### Table of gap between filled and empty levels and maximum atomic spin moment for point defects in crystals that contain oxygen

This exercise uses 11 point defects in crystals that contain oxygen. Their gap between filled and empty levels and maximum atomic spin moment come from calculations with WC in GPAW. The structures used here come from an earlier relaxation with PBE.

| crystal | crystal structure | defect | gap between filled and empty levels (eV) | max. spin moment of an atom (μB) |
|---|---|---|---|---|
| Ba2ZrSnO6 | P4/mmm | Zr vacancy, cell of 39 atoms | 0.000 | 0.273 |
| Ta3VO10 | Amm2 | O vacancy (site 5 of 6), cell of 27 atoms | 0.000 | 0.908 |
| SiGeN2O | P2_1 | Sb-doped, cell of 30 atoms | 0.293 | 0.179 |
| SiO2 | P1 | As-doped, cell of 24 atoms | 1.149 | 0.324 |
| LaYTa2O8 | P2 | 12.5% Cl | 0.050 | 0.577 |
| Al3InO6 | R3 | Al vacancy (site 2 of 3), cell of 39 atoms | 0.000 | 0.235 |
| Si2GeO6 | C2 | Al-doped, cell of 36 atoms | 0.020 | 0.118 |
| ZrSiO4 | I-4m2 | Ta-doped, −3.6% biaxial strain in the (001) plane, cell of 30 atoms | 0.000 | 0.417 |
| AlGa3O6 | Cm | Ga vacancy (site 1 of 3), cell of 29 atoms | 0.000 | 0.301 |
| ScAlO3 | R32 | 16.7% F | 0.112 | 0.335 |
| YTaO4 | C2/m | 25% Hf | 0.156 | 0.256 |

The maximum atomic spin moment and the gap between filled and empty levels show no clear relation in this table. Split the table in two. The 4 crystals that contain silicon have a mean gap between filled and empty levels of 0.365 eV. The rest have 0.045 eV.